# Calculated outward shift of the neighbours, gap between filled and empty levels and defect formation energy for point defects in crystals that contain carbon

This table lists the outward shift of the neighbours, gap between filled and empty levels and defect formation energy of 17 point defects in crystals that contain carbon, calculated with PBE in GPAW.

| crystal | crystal structure | defect | mean outward shift of neighbours (Å) | gap between filled and empty levels (eV) | defect formation energy (eV) |
|---|---|---|---|---|---|
| Si5SnC6 | P3m1 | Si-on-C antisite (site 5 of 6), cell of 36 atoms | 0.240 | 0.789 | 2.3 |
| In2TeC | R3m | In-on-Te antisite, −1% biaxial strain in the (0001) plane, cell of 28 atoms | -0.136 | 0.000 | 1.3 |
| Si6Ge5C | Pmm2 | C-on-Si antisite (site 4 of 4), cell of 48 atoms | -0.303 | 0.000 | 1.9 |
| SiSnC2 | P3m1 | C-on-Si antisite (site 1 of 3), cell of 36 atoms | -0.243 | 0.999 | 4.8 |
| Si6GeC5 | P31m | C-on-Si antisite (site 1 of 3), cell of 36 atoms | -0.228 | 0.817 | 3.7 |
| B2SeC | R3m | Se vacancy, cell of 27 atoms | -0.243 | 1.482 | 0.4 |
| Si6SnC | P-42m | C vacancy, cell of 31 atoms | -0.009 | 0.000 | 0.5 |
| GeSiC2 | R3m | Ge-on-C antisite (next to 1 Ge and 3 Si), cell of 28 atoms | 0.275 | 1.251 | 3.1 |
| TiSiC2 | R3m | Ti vacancy, cell of 27 atoms | 0.071 | 0.000 | 7.4 |
| Zn5TeC2 | P-62m | C vacancy, −2% biaxial strain in the (0001) plane, cell of 23 atoms | -0.170 | 0.000 | 0.0 |
| Al4C3 | C2/m | Al vacancy (site 2 of 2), +1.2% biaxial strain in the (11-20) plane, cell of 27 atoms | 0.177 | 0.000 | 4.5 |
| Si2GeC3 | P3m1 | C vacancy (next to 1 Ge and 3 Si), cell of 23 atoms | 0.044 | 0.140 | 3.5 |
| Si7Ge2C3 | Cm | Ge-on-C antisite (site 1 of 3), cell of 36 atoms | 0.303 | 0.000 | -0.9 |
| Si3Ge3SnC | R3m | Ge vacancy, cell of 31 atoms | -0.379 | 0.000 | 0.8 |
| Si3GePb3C5 | P3m1 | Ge-on-Pb antisite (site 2 of 3), cell of 36 atoms | -0.224 | 0.000 | -2.2 |
| SiC | P6_3mc | C vacancy (site 2 of 2), −0.75% biaxial strain in the (0001) plane, cell of 31 atoms | -0.004 | 0.000 | 3.9 |
| Si2SnC3 | Imm2 | C vacancy (4-fold site), cell of 29 atoms | 0.008 | 0.437 | 1.8 |

Values of the outward shift of the neighbours lie between -0.379 Å, for the Ge vacancy in Si3Ge3SnC, and 0.303 Å, for the Ge-on-C antisite in Si7Ge2C3. These data do not suggest a clear dependence of the outward shift of the neighbours on the defect formation energy.